**Calculated gap between filled and empty levels, maximum atomic spin moment, defect formation energy and maximum shift of a host atom for hydrogen interstitials**

This table holds gap between filled and empty levels, maximum atomic spin moment, defect formation energy and maximum shift of a host atom for 6 hydrogen interstitials. The values come from PBEsol calculations in GPAW.

\begin{tabular}{lrrrrrr}
\hline
crystal & crystal structure & defect & gap between filled and empty levels (eV) & max. spin moment of an atom (μB) & defect formation energy (eV) & max. shift of a host atom (Å) \\
\hline
BiAsO4 & P2\_1/c & H interstitial, cell of 25 atoms & 0.584 & 0.19 & 0.6 & 0.5 \\
Na3AuS2 & R-3c & H interstitial, cell of 25 atoms & 0.409 & 0.19 & 1.5 & 0.2 \\
ZnTe & I-4m2 & H interstitial, +1.6\% biaxial strain in the (001) plane, cell of 33 atoms & 0.251 & 0.13 & 1.9 & 0.2 \\
MnS & R-3m & H interstitial, cell of 29 atoms & 0.217 & 3.93 & 1.4 & 0.5 \\
B2AsP & P-4m2 & H interstitial, cell of 33 atoms & 0.000 & 0.17 & 2.2 & 0.5 \\
ZnS & Imm2 & H interstitial, +0.75\% biaxial strain in the (110) plane, cell of 33 atoms & 0.000 & 0.19 & 2.3 & 0.6 \\
\hline
\end{tabular}

Where the defect formation energy is higher, the gap between filled and empty levels is mostly smaller. The H interstitial in Na3AuS2 runs against this: its defect formation energy is higher than that of the H interstitial in MnS (1.5 eV against 1.4 eV), but its gap between filled and empty levels is larger (0.409 eV against 0.217 eV).

Defect energies are given for neutral defects, with atoms exchanged with the pure elements.